Results for crystals of three elements: bulk modulus and Young's modulus

Calculations with Stillinger-Weber in LAMMPS yield the bulk modulus and Young's modulus of 13 crystals of three elements, which the table collects.

```
crystal           bulk modulus (GPa)  Young's modulus (GPa)
ZnCd6S7 (Cm)                   62.41                     96
Zn3TeSe2 (I-4m2)               74.05                     82
Zn3Te2S (C222)                 81.76                     81
ZnCd3Se4 (P-43m)               57.48                     80
CdHg2S3 (C222)                 65.92                     77
Zn5CdSe6 (P3m1)                62.57                     75
Zn3CdSe4 (P-4m2)               61.70                     75
Zn4Te3Se (P3m1)                64.21                     68
Cd4Te3S (P-43m)                46.48                     60
Hg4TeS3 (Cm)                   60.27                     55
Hg3TeS2 (I-4m2)                55.99                     48
HgZnTe2 (R3m)                  47.99                     46
Hg4Te3Se (I-42m)               44.43                     41
```

Crystals with a higher Young's modulus tend to have a higher bulk modulus as well, though not without exception. The tendency does not hold for ZnCd3Se4 and Zn4Te3Se. Although ZnCd3Se4 has a higher Young's modulus (80 GPa, compared with 68 GPa), its bulk modulus is lower: 57.48 GPa against 64.21 GPa. With 96 GPa, ZnCd6S7 has the highest Young's modulus of all, while the Young's modulus of Hg4Te3Se, 41 GPa, is the lowest in the table.